Formation energy, elastic constant C11 and elastic constant C33 in crystals that contain aluminium, computed values

The table lists formation energy, elastic constant C11 and elastic constant C33 for 10 crystals that contain aluminium, all calculated at the MACE-MPA-0 level with MACE 0.3.16. Whether each crystal can actually be made is not settled by these calculations. Some are only on paper.

| crystal | formation energy (eV/atom) | C11 (GPa) | C33 (GPa) |
|---|---|---|---|
| Ca2NbAlO6 (P4/mmm) | −3.025 | 358 | 294 |
| NbAlO4 (P-4m2) | −2.712 | 332 | 265 |
| Al3Fe2 (I4/mmm) | −0.333 | 228 | 229 |
| TaAl2Ni (I-4m2) | −0.235 | 205 | 189 |
| ScAlBi2O6 (P-6m2) | −2.279 | 165 | 205 |
| Al6As3P2N (P31m) | −0.576 | 126 | 165 |
| LaAl2C (P6_222) | −0.023 | 118 | 136 |
| Al3Cu4 (I4/mmm) | −0.146 | 89 | 195 |
| AlGa2Bi3 (I-4m2) | 0.028 | 73 | 59 |
| Al8InPb3 (P-3m1) | 0.239 | 52 | 52 |

The formation energy mostly runs against the elastic constant C11 here, with some exceptions. Not every pair fits. Al3Fe2 has 228 GPa for the elastic constant C11 and ScAlBi2O6 has 165 GPa, but the formation energy of Al3Fe2 (−0.333 eV/atom) is higher than that of ScAlBi2O6 (−2.279 eV/atom). Likewise for TaAl2Ni against Al6As3P2N: the elastic constant C11 of TaAl2Ni is higher, 205 GPa against 126 GPa, yet its formation energy is higher, −0.235 eV/atom against −0.576 eV/atom.